# Computed formation energy, mean nearest-neighbour distance and density for crystals that contain zinc

Each row of the table is one of 11 crystals that contain zinc. The columns give the formation energy, mean nearest-neighbour distance and density. These are results of PET-OMAD-S+D3(BJ) calculations in UPET.

```
crystal        structure  formation energy (eV/atom)  mean nearest-neighbour distance (Å)  density (g/cm³)
ZnGa2S4             R-3m                     -0.7681                                2.258             4.12
Zn3Se2S           Cmc2_1                     -0.6872                                2.337             5.19
ZnSe         zinc blende                     -0.6029                                2.414             5.53
Zn2Cd4Se3S3         P3m1                     -0.5909                                2.453             5.33
ZnCd3Se4              Cm                     -0.4972                                2.512             5.79
ZnCu2SnSeS3           P1                     -0.4799                                2.286             5.18
Zn5HgTe3Se3         P3m1                     -0.3609                                2.493             6.30
Zn2NCl               R3m                     -0.3429                                2.023             4.77
ZnHgSe2             P3m1                     -0.3366                                2.486             7.14
Cu2ZnSnSe4         I-42m                     -0.2978                                2.388             5.95
ZnSiP2             I-42d                     -0.2899                                2.258             3.54
```

ZnCd3Se4 has the largest mean nearest-neighbour distance, with 2.512 Å. Zn2NCl has the smallest, with 2.023 Å. Crystals with a larger mean nearest-neighbour distance mostly have a higher density as well. The tendency does not hold for Zn2Cd4Se3S3 and Cu2ZnSnSe4. The mean nearest-neighbour distance of Zn2Cd4Se3S3 is 2.453 Å, that of Cu2ZnSnSe4 is 2.388 Å. The density of Zn2Cd4Se3S3 is 5.33 g/cm³, that of Cu2ZnSnSe4 is 5.95 g/cm³, so it is lower for Zn2Cd4Se3S3. ZnCd3Se4 and ZnHgSe2 are another exception. ZnCd3Se4 has the larger mean nearest-neighbour distance, with 2.512 Å against 2.486 Å. Yet its density of 5.79 g/cm³ is lower than that of ZnHgSe2, which is 7.14 g/cm³.